Listed below are the mean nearest-neighbour distance and formation energy of 8 crystals that contain silver. All values were obtained from calculations with PBEsol in VASP.

```
crystal     structure  mean nearest-neighbour distance (Å)  formation energy (eV/atom)
Cs2InAgI6      P4/mmm                               3.1329                       −1.03
CuAgN        P6_3/mmc                               2.1760                        0.73
LiAg7           Fm-3m                               2.8499                       −0.07
Ag2H2SeO           Pm                               1.5657                       −0.23
Ag2WSnO6          R-3                               2.0219                       −1.35
Ag8Sb3As         P4mm                               2.7634                        0.06
CsAg2SbTe4      I-42m                               2.8792                       −0.15
Al2AgAuS4         I-4                               2.3212                       −0.68
```

CuAgN is found to have the highest formation energy in the table (0.73 eV/atom), while Ag2WSnO6 has the lowest (−1.35 eV/atom). The formation energy and the mean nearest-neighbour distance do not appear to be related in any clear way here.